Below are 14 crystals of space group Cm with their mean nearest-neighbour distance and density, each calculated with PET-OMat-S using UPET 0.3.1.

| crystal | mean nearest-neighbour distance (Å) | density (g/cm³) |
|---|---|---|
| Zr3Hf5S4 | 2.6403 | 9.044 |
| Sc4GaB2N7 | 1.8161 | 3.749 |
| Zn2Cd9HgS12 | 2.4919 | 4.752 |
| Al3Ga3AsN5 | 1.9808 | 4.717 |
| Ta2CrW3C6 | 2.1762 | 13.649 |
| GaIn2As3 | 2.5726 | 5.246 |
| CaGaTlN2 | 2.2287 | 7.277 |
| MgZn2O3 | 1.9964 | 4.553 |
| Ge3Sn2Se4S | 2.6332 | 5.291 |
| VGaSb4O10 | 1.9046 | 5.154 |
| Y2GeSnO7 | 1.9239 | 4.739 |
| TiTaSiGe | 2.6150 | 8.472 |
| MgCoO2 | 1.9950 | 3.905 |
| VZn2AsO7 | 1.7819 | 4.432 |

Of all the crystals listed, Zr3Hf5S4 has the largest mean nearest-neighbour distance (2.6403 Å) and VZn2AsO7 the smallest (1.7819 Å). The density and the mean nearest-neighbour distance tend to move in the same direction here, so crystals with a higher density generally have a larger mean nearest-neighbour distance. The trend does not hold for Ta2CrW3C6 and Ge3Sn2Se4S. With 13.649 g/cm³ against 5.291 g/cm³, Ta2CrW3C6 has the higher density, and still its mean nearest-neighbour distance, at 2.1762 Å, is smaller than that of Ge3Sn2Se4S, at 2.6332 Å. For Zn2Cd9HgS12 and Y2GeSnO7, the density hardly differs (4.752 g/cm³ against 4.739 g/cm³), whereas the mean nearest-neighbour distance does (2.4919 Å against 1.9239 Å).